**Point defects in crystals that contain phosphorus: calculated defect formation energy and outward shift of the neighbours**

We report the defect formation energy and outward shift of the neighbours of 17 point defects in crystals that contain phosphorus. All values were obtained from PET-OMat-S calculations performed with UPET.

| crystal | crystal structure | defect | defect formation energy (eV) | mean outward shift of neighbours (Å) |
|---|---|---|---|---|
| In4Sb2AsP | R3m | P-on-Sb antisite (site 2 of 2), cell of 32 atoms | -0.2 | -0.2 |
| In2AsP | R3m | As vacancy (site 2 of 2), cell of 31 atoms | 2.1 | -0.2 |
| GaIn3AsP3 | R3m | P vacancy (next to 4 In), cell of 31 atoms | 2.1 | -0.1 |
| GaP | zinc blende | P vacancy, cell of 31 atoms | 3.2 | -0.1 |
| In5As2P3 | Imm2 | P vacancy (site 1 of 2), cell of 29 atoms | 2.1 | -0.1 |
| Al3GaIn2P6 | Cm | Al vacancy (site 2 of 2), cell of 35 atoms | 4.8 | -0.1 |
| KLi2PS4 | I-42m | Li-on-P antisite, cell of 32 atoms | 2.5 | -0.1 |
| Al6InAs2P5 | Imm2 | P-on-As antisite (next to 2 Al and 2 In), cell of 28 atoms | -0.2 | -0.1 |
| RuP4 | P-1 | P vacancy (site 2 of 6), cell of 29 atoms | 2.8 | -0.1 |
| Al2GaInP4 | R3m | Al vacancy (site 2 of 2), cell of 31 atoms | 4.7 | 0.0 |
| Zr6P2O | C2/m | P vacancy, cell of 26 atoms | 4.2 | 0.0 |
| Al5Ga2InAs2P6 | P1 | As-on-P antisite (site 6 of 6), cell of 32 atoms | 0.2 | 0.1 |
| RuP2 | Pnnm | Ru-on-P antisite, cell of 24 atoms | 2.5 | 0.1 |
| ScP | rock salt | P vacancy, cell of 31 atoms | -0.3 | 0.1 |
| AlGa3P4 | Pmm2 | Al-on-P antisite (next to 4 Ga), cell of 32 atoms | 2.9 | 0.1 |
| Ga3In3Sb4P2 | C222 | In-on-P antisite (site 2 of 2), cell of 24 atoms | 1.3 | 0.2 |
| Al6PN5 | Cm | Al vacancy (site 2 of 6), cell of 35 atoms | 1.7 | 0.2 |

The outward shift of the neighbours and the defect formation energy do not appear to be correlated in any systematic way for these crystals. The energies listed correspond to neutral defects, with the pure elements serving as the reservoir for exchanged atoms.